Using SIESTA 5.4.2 with WC, density of states near the Fermi level, mean nearest-neighbour distance and work function were calculated for 11 films with (100) faces. The table gives the results.

\begin{tabular}{lrrrrr}
\hline
crystal & crystal structure & film & DOS within 0.2 eV of the Fermi level (states/eV per atom) & mean nearest-neighbour distance (Å) & work function (eV) \\
\hline
La2Sb(100) & I4/mmm & 9.1 Å & 1.314 & 3.252 & 2.15 \\
NbW(100) & Cmmm & 8.0 Å & 1.011 & 2.678 & 3.30 \\
LiMgPb2(100) & – & 11 Å, Li at the surface & 0.554 & 3.094 & 3.41 \\
Cs2BaZn6Sn6(100) & – & 7 Å, Cs at the surface & 0.522 & 2.885 & 3.43 \\
BaNa2Zn6Sn6(100) & – & 7 Å, Na at the surface & 0.454 & 2.853 & 4.10 \\
MgZnPb2(100) & – & 11 Å, Zn at the surface & 0.415 & 3.059 & 3.78 \\
BaZn2Sn2(100) & – & 7 Å, Ba at the surface & 0.408 & 2.885 & 3.63 \\
Mg3ZnCu2O6(100) & – & 13 Å, Cu at the surface & 0.395 & 2.109 & 5.44 \\
LaRhGe3(100) & I4mm & 6.6 Å & 0.369 & 2.586 & 3.87 \\
Cu3Sn(100) & Pmmn & 8.5 Å & 0.328 & 2.608 & 4.56 \\
WO2(100) & rutile & 12.5 Å & 0.283 & 1.939 & 5.76 \\
\hline
\end{tabular}

Sorting by density of states near the Fermi level puts the crystals roughly, but not strictly, in order of falling work function. BaNa2Zn6Sn6(100) and BaZn2Sn2(100) go against this: BaNa2Zn6Sn6(100) has the higher density of states near the Fermi level (0.454 states/eV per atom against 0.408 states/eV per atom), yet its work function is larger, 4.10 eV against 3.63 eV.